Crystals that contain silver and their calculated formation energy, mean nearest-neighbour distance and density

The table lists the formation energy, mean nearest-neighbour distance and density of 11 crystals that contain silver, calculated with PET-MAD-S 1.6 in UPET 0.3.1.

```
crystal	structure	formation energy (eV/atom)	mean nearest-neighbour distance (Å)	density (g/cm³)
Li2Ag3Au3	P-3m1	-0.247	2.775	11.64
K2AgWBr6	Fm-3m	-0.982	2.835	4.54
Ca2AgSb	Heusler	-0.744	3.266	4.79
Mg3ScAg4	Im-3m	-0.200	2.894	6.11
CuAgS	Cmcm	-0.181	2.330	6.24
Ca2GaAg	Amm2	-0.395	2.889	3.97
Ag2Se	P2_12_12_1	-0.132	2.655	8.13
TiAg	C2/m	0.124	2.799	7.60
InAgSe2	R-3m	-0.468	2.804	7.04
AlAgS2	I-42d	-0.934	2.338	3.88
Al2CuAgTe4	I-4	-0.436	2.634	5.26
```

The formation energy of TiAg, 0.124 eV/atom, is the highest formation energy in the set. At the other end lies K2AgWBr6, with -0.982 eV/atom. For the majority of entries, a higher density is accompanied by a higher formation energy. Li2Ag3Au3 and CuAgS run counter to this trend. The density is 11.64 g/cm³ for Li2Ag3Au3 and 6.24 g/cm³ for CuAgS, whereas the formation energy is -0.247 eV/atom and -0.181 eV/atom, so that the formation energy of Li2Ag3Au3 is lower despite its higher density.